## Crystals that contain silicon: densities of states near the Fermi level

The table below lists the densities of states near the Fermi level of 11 crystals that contain silicon, calculated with RPBE in PySCF. Structural relaxation preceded the calculations and was done with PBE. No calculation is needed for the mean atomic mass, which is determined by the formula.

| crystal | mean atomic mass (u) | DOS within 0.2 eV of the Fermi level (states/eV per atom) |
|---|---|---|
| SiC (NiAs type) | 20.05 | 0.12 |
| SiC (WC type) | 20.05 | 0.29 |
| Si3C (R3m) | 24.07 | 0.17 |
| SiSn (P-6m2) | 73.40 | 0.29 |
| TaNbSi2 (Amm2) | 82.51 | 0.38 |
| LaIrSi3 (I4mm) | 83.08 | 0.31 |
| PtSi (Pnma) | 111.58 | 0.23 |
| SiPb (I-4m2) | 117.64 | 0.48 |
| SiPb (CsCl type) | 117.64 | 0.60 |
| SiPb (zinc blende) | 117.64 | 0.09 |
| SiPb3 (R3m) | 162.42 | 0.27 |

Between mean atomic mass and density of states near the Fermi level, the table shows no evident trend. The 3 crystals that contain carbon have a mean density of states near the Fermi level of 0.19 states/eV per atom, while the others average 0.33 states/eV per atom. Among these crystals, the highest density of states near the Fermi level belongs to SiPb (CsCl type), at 0.60 states/eV per atom, and the lowest to SiPb (zinc blende), at 0.09 states/eV per atom.